**Maximum shift of a host atom and outward shift of the neighbours of phosphorus vacancies**

Here we look at 10 phosphorus vacancies. Their maximum shift of a host atom and outward shift of the neighbours were calculated with MACE-MPA-0, using MACE, and are given in the table.

\begin{tabular}{lrrrr}
\hline
crystal & crystal structure & defect & max. shift of a host atom (Å) & mean outward shift of neighbours (Å) \\
\hline
Nb6AsP5 & C2 & P vacancy (site 2 of 3), cell of 35 atoms & 0.0 & 0.0 \\
Nb4AsP3 & C2 & P vacancy (site 1 of 2), cell of 31 atoms & 0.1 & 0.0 \\
AlIn5P6 & P-4m2 & P vacancy (site 2 of 3), cell of 23 atoms & 0.3 & -0.2 \\
AlP & I-4m2 & P vacancy, −2\% biaxial strain in the (001) plane, cell of 31 atoms & 0.4 & -0.4 \\
Ga2InP3 & P3m1 & P vacancy (next to 1 Ga and 3 In), cell of 23 atoms & 0.4 & -0.4 \\
Al4AsP3 & R3m & P vacancy (site 1 of 3), cell of 31 atoms & 0.4 & -0.3 \\
AlGa5P6 & P3m1 & P vacancy (site 5 of 6), cell of 35 atoms & 0.5 & -0.3 \\
In2PN & R3m & P vacancy (site 2 of 2), cell of 31 atoms & 0.6 & -0.1 \\
LiP5 & Pna2\_1 & P vacancy (site 1 of 5), cell of 23 atoms & 0.6 & 0.3 \\
Al2GaAsP2 & Cm & P vacancy (site 2 of 4), cell of 23 atoms & 0.6 & -0.1 \\
\hline
\end{tabular}

For the 4 crystals in the table that contain arsenic, the mean maximum shift of a host atom comes to 0.3 Å. For all the others it is 0.5 Å. We looked for a link between the outward shift of the neighbours and the maximum shift of a host atom, but in this table there is no clear one.